This table holds calculated mean nearest-neighbour distance and surface energy for 10 films with (110) faces. The calculations used rigid-ion Morse and were run in LAMMPS.

```
crystal      crystal structure    film  mean nearest-neighbour distance (Å)  surface energy (J/m²)
BaSrO2(110)             P4/mmm   8.2 Å                                2.612                  0.540
ZrTiO4(110)             Pmc2_1  10.7 Å                                1.896                  0.833
MgZnO2(110)             P4/mmm  10.6 Å                                2.094                  1.054
TiSiO4(110)             I4_1md   8.8 Å                                1.725                  1.542
SiO2(110)               rutile   6.0 Å                                1.670                  1.636
GeO2(110)               rutile  15.7 Å                                1.847                  1.925
TiO2(110)             I4_1/amd   4.0 Å                                1.793                  2.226
ZrSiO4(110)           I4_1/amd   7.1 Å                                1.695                  2.277
SnO2(110)             I4_1/amd   4.3 Å                                1.935                  2.416
ZrO2(110)             I4_1/amd   5.7 Å                                2.023                  2.637
```

The surface energy is highest for ZrO2(110) (2.637 J/m²) and lowest for BaSrO2(110) (0.540 J/m²). I see no clear connection between the surface energy and the mean nearest-neighbour distance of these crystals.